## Maximum shift of a host atom and outward shift of the neighbours of platinum vacancies

We run r2SCAN calculations in VASP on 9 platinum vacancies and collect their maximum shift of a host atom and outward shift of the neighbours in the table below.

| crystal | crystal structure | defect | max. shift of a host atom (Å) | mean outward shift of neighbours (Å) |
|---|---|---|---|---|
| PdPtSi2 | P2_1/m | Pt vacancy, cell of 31 atoms | 0.229 | -0.10 |
| PtSn2 | fluorite | Pt vacancy, cell of 23 atoms | 0.087 | -0.09 |
| TiPt3Si4 | Pm | Pt vacancy (site 1 of 3), cell of 31 atoms | 0.252 | -0.09 |
| YInPt | P-62m | Pt vacancy (next to 6 In and 3 Y), cell of 26 atoms | 0.315 | -0.08 |
| Pt | fcc | Pt vacancy, cell of 26 atoms | 0.064 | -0.06 |
| PtIr | R-3m | Pt vacancy, cell of 31 atoms | 0.107 | -0.06 |
| PtTe2 | Pa-3 | Pt vacancy, cell of 23 atoms | 0.095 | 0.01 |
| PdPtSi | I-4m2 | Pt vacancy, cell of 23 atoms | 0.073 | 0.02 |
| Al2Pt | antifluorite | Pt vacancy, cell of 23 atoms | 0.056 | 0.06 |

The outward shift of the neighbours runs from -0.10 Å for the Pt vacancy in PdPtSi2 up to 0.06 Å for the Pt vacancy in Al2Pt. When the maximum shift of a host atom goes up, the outward shift of the neighbours mostly goes down. Not every pair follows it. The Pt vacancy in YInPt has a maximum shift of a host atom of 0.315 Å and the Pt vacancy in PdPtSi2 one of 0.229 Å, but the outward shift of the neighbours of the Pt vacancy in YInPt is -0.08 Å, which is larger than the -0.10 Å of the Pt vacancy in PdPtSi2.